Results for crystals that contain calcium: minimum direct gaps

The table lists minimum direct gaps for 9 crystals that contain calcium, calculated with PBEsol in FLEUR. The atomic mass column needs no calculation. Each value derives from the formula.

```
crystal    structure  mean atomic mass (u)  minimum direct gap (eV)
CaMg2Sb2       P-3m1                    66                     1.37
CaZnTeSe        P3m1                    78                     1.44
CaTe       rock salt                    84                     2.50
Ca2TiSnO6       P4mm                    34                     2.57
Ca2TiSnO6      Fm-3m                    34                     3.25
BaCaS2          R-3m                    60                     2.36
CaLi2GeO4      I-42m                    24                     4.38
Ca2AsI          P3m1                    70                     2.06
BaCaF4          R-3m                    42                     6.64
```

Crystals with a higher mean atomic mass tend to have a smaller minimum direct gap. Not every pair follows the rule. The mean atomic mass of CaTe is higher than that of CaMg2Sb2, 84 u against 66 u, yet its minimum direct gap, 2.50 eV, is larger than that of CaMg2Sb2, 1.37 eV. Of all entries, BaCaF4 has the largest minimum direct gap, 6.64 eV, and CaMg2Sb2 the smallest, 1.37 eV.